# Calculated band gaps of crystals that contain oxygen

We calculated the band gaps of 18 crystals that contain oxygen. The method was PBEsol, and the program was Quantum ESPRESSO. We did not relax the structures again. They had been relaxed with PBE before. The calculations do not give the mean atomic mass. We obtain it from the formula.

| crystal | structure | mean atomic mass (u) | band gap (eV) |
|---|---|---|---|
| ZrO2 | P4_2/mnm | 41.1 | 3.50 |
| NbPO5 | P4/nmm | 29.1 | 3.23 |
| VInO4 | Cmmm | 38.3 | 0.55 |
| NaInO | P4/mmm | 51.3 | 0.00 |
| HfSiO4 | Ima2 | 45.1 | 4.53 |
| CdCu5O6 | P3m1 | 43.8 | 0.00 |
| ScIn3O6 | P-3m1 | 48.5 | 1.03 |
| Sr2RuSnO6 | I4/m | 49.1 | 0.00 |
| Ca2TaFeO6 | P4/mmm | 41.3 | 0.00 |
| RhO2 | rutile | 45.0 | 0.00 |
| Ba2ZrRuO6 | Fm-3m | 56.3 | 0.00 |
| SrLa2O4 | Cmcm | 61.3 | 2.71 |
| GeO2 | P6_422 | 34.9 | 2.99 |
| Ba2MnNiO6 | P4/mmm | 48.4 | 0.00 |
| SrZr2PbO6 | Amm2 | 57.3 | 3.42 |
| Zr3HfO8 | C2/c | 48.3 | 4.08 |
| ZrO2 | P4_2/nmc | 41.1 | 3.97 |
| SiGe6O8 | P6_3mc | 39.5 | 2.68 |

SrLa2O4 and SiGe6O8 are close in band gap, with 2.71 eV and 2.68 eV. In mean atomic mass they are far apart, at 61.3 u and 39.5 u. No clear pattern connects the band gap with the mean atomic mass in this table. The mean band gap is 2.99 eV for the 5 crystals that contain zirconium, and 1.36 eV for the rest. The calculations say nothing about whether each crystal can be made. Some of them exist only on paper.